### Crystals of four elements and their band gaps

We ran HSE06 calculations in VASP on 18 crystals of four elements, and what you see in the table are the resulting band gaps. Just so it's clear, the relaxation of the structures was done earlier, with r2SCAN. You get the mean atomic mass straight from the formula, so it isn't a calculated result.

| crystal | mean atomic mass (u) | band gap (eV) |
|---|---|---|
| ZnAlInO4 (Imma) | 38.74 | 3.872 |
| LaLuMgO4 (I4mm) | 57.45 | 4.357 |
| CaInAsSe (R3m) | 77.20 | 1.000 |
| Cu2B2SeS3 (C2) | 40.48 | 2.595 |
| MnInAsSe (R3m) | 80.91 | 0.967 |
| Sr2PdWO6 (Fm-3m) | 56.15 | 0.000 |
| LaNb2AlO8 (Cm) | 39.97 | 4.463 |
| ScAl2GaO6 (R3) | 26.46 | 6.503 |
| AlInSbAs (P3m1) | 84.62 | 0.646 |
| LiYTi2O6 (Pmn2_1) | 28.76 | 4.446 |
| Sc2Ga3InN6 (P-3m1) | 41.50 | 2.646 |
| CsPbIBr2 (P4/mmm) | 125.36 | 1.987 |
| ZnIn2SnO6 (R3) | 50.97 | 2.965 |
| Sc2GeTe2Se2 (I-4m2) | 82.24 | 1.060 |
| Al4Ag3AuO8 (Imm2) | 47.28 | 1.906 |
| Al2InBiP2 (Cm) | 73.29 | 1.132 |
| Ta2NbVO10 (Pm) | 47.55 | 2.782 |
| Ba2HfTiO6 (Amm2) | 59.70 | 4.206 |

There's a tendency here in the other direction. Where the band gap is larger, the mean atomic mass is usually lower. Not every crystal fits, though. CsPbIBr2 has a band gap of 1.987 eV against 0.000 eV for Sr2PdWO6, but its mean atomic mass, at 125.36 u, is higher than the 56.15 u of Sr2PdWO6. For band gap, the two ends are ScAl2GaO6 at 6.503 eV and Sr2PdWO6 at 0.000 eV. Averaged over the 3 crystals that contain arsenic, the band gap is 0.871 eV, while the others come to 2.995 eV.